## Films with (001) faces with their calculated minimum direct gap and electron affinity

Listed are 8 films with (001) faces and their minimum direct gap and electron affinity. The calculations used HSE06 and were carried out in VASP 6.6.1. Before these calculations, the structures had been relaxed with PBEsol.

```
crystal        crystal structure                     film  minimum direct gap (eV)  electron affinity (eV)
La2O3(001)                 P-3m1                   18.1 Å                     5.55                     1.1
KF(001)                rock salt                   16.0 Å                     6.73                     0.8
NaBH4(001)              P4_2/nmc                    5.8 Å                     6.90                     0.8
SiGeN2O(001)                P2_1                    4.8 Å                     4.21                     3.5
PbSe(001)              rock salt                   12.3 Å                     1.35                     3.3
TeO2(001)               P4_32_12                   11.2 Å                     4.21                     2.6
PbTe(001)              rock salt                   12.9 Å                     1.50                     3.3
Sr2Cd3O5(001)                  –  12 Å, Sr at the surface                     2.26                     1.9
```

There is a broad trend in the table. A larger minimum direct gap tends to go with a smaller electron affinity, though not in every case. SiGeN2O(001) and PbSe(001) go against this. Although SiGeN2O(001) has the larger minimum direct gap of the two (4.21 eV and 1.35 eV), its electron affinity of 3.5 eV is larger than the 3.3 eV of PbSe(001).